# Minimum direct gap and lattice thermal conductivity at 300 K for crystals of space group P3m1

This table holds 8 crystals of space group P3m1. Its columns give the minimum direct gap and lattice thermal conductivity at 300 K. All values came from PBEsol calculations in the unnamed code. Not all of these crystals are known to be makeable. Some exist only as calculations.

\begin{tabular}{lrr}
\hline
crystal & minimum direct gap (eV) & lattice thermal conductivity at 300 K (W/(m K)) \\
\hline
Al5InN6 & 1.5 & 96.79 \\
Al5GaP6 & 2.1 & 45.99 \\
Al5GaAs6 & 1.3 & 41.31 \\
Al5GaSb6 & 0.7 & 31.61 \\
AlIn2SbP2 & 0.2 & 29.02 \\
AlGa2InAs4 & 0.2 & 16.15 \\
Al2In4As5P & 0.3 & 13.95 \\
Zn3Te2S & 0.4 & 7.66 \\
\hline
\end{tabular}

We saw a tendency in the table. Where the minimum direct gap was larger, the lattice thermal conductivity at 300 K was mostly higher too. Zn3Te2S went against this. Its minimum direct gap was larger than that of AlIn2SbP2 (0.4 eV against 0.2 eV). Yet its lattice thermal conductivity at 300 K was lower: 7.66 W/(m K) against 29.02 W/(m K). Consider Al5GaP6 45.99 W/(m K), Al5GaAs6 41.31 W/(m K), Al5GaSb6 31.61 W/(m K). Only one element changed, moving down a group. The lattice thermal conductivity at 300 K decreased every time. The lattice thermal conductivity at 300 K was highest for Al5InN6 (96.79 W/(m K)) and lowest for Zn3Te2S (7.66 W/(m K)).